## Table of band gap and effective electron mass for crystals that contain nitrogen

The following table summarises band gap and effective electron mass for 12 crystals that contain nitrogen. The values were computed in SIESTA at the BLYP level. Structures relaxed previously with PBEsol were used for these calculations. The mean atomic mass is not a result of the calculations but follows from the formula.

| crystal | structure | band gap (eV) | mean atomic mass (u) | electron mass (mₑ) |
|---|---|---|---|---|
| GaAlN2 | P-4m2 | 3.15 | 31 | 0.265 |
| Hf3Si3N8 | R3 | 2.85 | 52 | 1.041 |
| Sc3AlGaInN6 | Cm | 1.38 | 36 | 0.479 |
| Hf3Ge3N8 | R3 | 1.30 | 62 | 0.337 |
| Hf3Sn3N8 | R3 | 1.25 | 72 | 0.286 |
| ZrWN2O2 | C2/m | 1.13 | 56 | 0.634 |
| HfWN2O2 | C2/m | 1.12 | 70 | 0.683 |
| ZrHfW2N4O4 | Cm | 1.12 | 63 | 0.656 |
| AlB3P2N2 | R3m | 1.11 | 19 | 0.432 |
| Ge3Sn3N8 | Pm | 0.81 | 49 | 0.168 |
| YSc3Ga3N7 | R3m | 0.60 | 38 | 0.397 |
| AlInBN3 | P3m1 | 0.52 | 32 | 0.288 |

For GaAlN2, a band gap of 3.15 eV is obtained, the largest in the table. The smallest, 0.52 eV, is obtained for AlInBN3. No clear relation between the effective electron mass and the band gap is found in this table. With one element moved down its group and the rest kept, the band gap drops step by step (Hf3Si3N8 2.85 eV, Hf3Ge3N8 1.30 eV, Hf3Sn3N8 1.25 eV).